Calculated elastic constant C11 and shear modulus for crystals that contain silicon

Below are the calculated elastic constant C11 and shear modulus of 7 crystals that contain silicon. The calculations used PET-OMat-S as implemented in UPET.

| crystal | C11 (GPa) | shear modulus (GPa) |
|---|---|---|
| Si3Sn5 (R3m) | 87 | 28.92 |
| Ti2IrSi2 (P4/mbm) | 355 | 106.34 |
| Ba3SrSi8 (R32) | 87 | 25.57 |
| TaAl5Si2C4 (P-3m1) | 268 | 54.22 |
| MoSi (CsCl type) | 246 | 60.27 |
| W2SiN (P4/mmm) | 313 | 53.63 |
| Ti2TaSiC4 (P3m1) | 277 | 65.56 |

The highest shear modulus in the table belongs to Ti2IrSi2 (106.34 GPa), the lowest to Ba3SrSi8 (25.57 GPa). On the whole, shear modulus and elastic constant C11 rise together in this table: where the shear modulus is higher, the elastic constant C11 is mostly higher too. A departure from this pattern is seen for MoSi and W2SiN. Their shear moduli are 60.27 GPa and 53.63 GPa, so MoSi has the higher shear modulus, but the elastic constants C11 are 246 GPa and 313 GPa, so the elastic constant C11 of MoSi is lower.